Films that contain fluorine: ionisation energy and minimum direct gap

The table below lists the ionisation energy and minimum direct gap of 14 films that contain fluorine. All values were calculated with PBE0@PBE in GPAW. The crystal structures had been relaxed beforehand with PBEsol.

| crystal | crystal structure | film | ionisation energy (eV) | minimum direct gap (eV) |
|---|---|---|---|---|
| NaPF6(001) | Fm-3m | 3.9 Å | 11.4 | 10.18 |
| YF3(10-10) | P-3m1 | 10.2 Å | 11.1 | 10.00 |
| K2SiF6(110) | Fm-3m | 11.5 Å | 10.6 | 9.76 |
| CaZnF4(010) | Cmmm | 10.6 Å | 10.0 | 7.63 |
| SrF2(311) | fluorite | 10.4 Å | 9.1 | 8.15 |
| BaCaF4(11-20) | R-3m | 8.3 Å | 8.7 | 8.20 |
| Ca2PbF6(10-10) | P-3m1 | 10.3 Å | 8.1 | 6.85 |
| RbSO2F(001) | P2_1/m | 13.6 Å | 7.7 | 6.49 |
| LiSbBr2F2(100) | Pmn2_1 | 7.8 Å | 7.7 | 4.86 |
| PbF2(010) | Pnma | 5.8 Å | 7.6 | 6.46 |
| SnF2(001) | P4_12_12 | 8.2 Å | 6.8 | 5.93 |
| Al4N3F3(100) | C2 | 12.2 Å | 6.1 | 3.71 |
| BaLiTeF(100) | P4/nmm | 4.5 Å | 5.7 | 3.65 |
| Ba2HF3(11-20) | R3m | 4.4 Å | 5.5 | 5.07 |

Crystals with a larger minimum direct gap generally also had a higher ionisation energy. An exception to this tendency was BaCaF4(11-20): its minimum direct gap was larger than that of CaZnF4(010) (8.20 eV against 7.63 eV), yet its ionisation energy was lower (8.7 eV against 10.0 eV). Among these crystals, Ba2HF3(11-20) had the lowest ionisation energy (5.5 eV) and NaPF6(001) the highest (11.4 eV). Averaged over the 3 crystals that contain barium, the ionisation energy was 6.6 eV, compared with 8.7 eV for the remaining crystals.